# Results for crystals that contain vanadium: volume per atom and density

Calculations with LDA, performed in VASP, provide the volume per atom and density of the 7 crystals that contain vanadium tabulated below. Unlike the other columns, the mean atomic mass is derived from the formula alone and not from the calculations.

```
crystal    structure  volume per atom (Å³)  mean atomic mass (u)  density (g/cm³)
VCrMo2N4       P-3m1                   8.9                 43.86             8.17
MgV4CdO8       F-43m                  10.2                 33.46             5.44
Na2TaVO6          R3                  10.8                 37.39             5.76
TaVCrC         P-3m1                  11.8                 73.97            10.45
TaVGe           P3m1                  15.7                101.51            10.74
K2TaVS6       P4/mmm                  20.5                 50.24             4.06
VGaAg2Te4        I-4                  28.7                105.85             6.13
```

Ordering the crystals by volume per atom shows that the mean atomic mass mostly follows. Those with a larger volume per atom usually have a higher mean atomic mass. The trend does not hold for all pairs. The volume per atom of MgV4CdO8 is larger than that of VCrMo2N4 (10.2 Å³ against 8.9 Å³), but its mean atomic mass is lower (33.46 u against 43.86 u). The volume per atom ranges from 8.9 Å³ for VCrMo2N4 to 28.7 Å³ for VGaAg2Te4.